## Maximum zone-centre phonon frequency without LO shift, minimum optical phonon frequency and band gap in a set of crystals that contain magnesium

This table covers maximum zone-centre phonon frequency without LO shift, minimum optical phonon frequency and band gap for 10 crystals that contain magnesium. The numbers come from calculations. They were run in VASP with PBEsol.

| crystal | structure | max. phonon at Γ, no LO shift (cm⁻¹) | min. optical phonon at Γ (cm⁻¹) | band gap (eV) |
|---|---|---|---|---|
| Mg4Te3Se | P3m1 | 301.2 | 29.5 | 1.93 |
| Mg3Ag2Se4 | P-43m | 279.5 | 38.4 | 0.71 |
| MgCd2S3 | P3m1 | 354.8 | 38.7 | 1.50 |
| LiMgBi | P4/nmm | 331.5 | 46.7 | 0.00 |
| MgSiSeC | R3m | 988.6 | 109.9 | 0.25 |
| MgIr2O4 | spinel | 569.8 | 127.0 | 1.03 |
| MgAl2 | CdI2 type | 282.0 | 127.8 | 0.00 |
| MgHfN2 | I4_1/amd | 566.0 | 134.1 | 0.69 |
| MgPd3 | Cu3Au type | 268.0 | 140.7 | 0.00 |
| MgCuBi | half-Heusler | 195.8 | 144.1 | 0.00 |

MgIr2O4 and MgAl2 have nearly the same minimum optical phonon frequency: 127.0 cm⁻¹ and 127.8 cm⁻¹. Their band gap differs clearly: 1.03 eV and 0.00 eV. A higher minimum optical phonon frequency mostly goes with a smaller band gap. The link is not strict. Not every pair fits. MgHfN2 has the higher minimum optical phonon frequency, 134.1 cm⁻¹ compared with 46.7 cm⁻¹ for LiMgBi. Its band gap, 0.69 eV, is larger than the 0.00 eV of LiMgBi.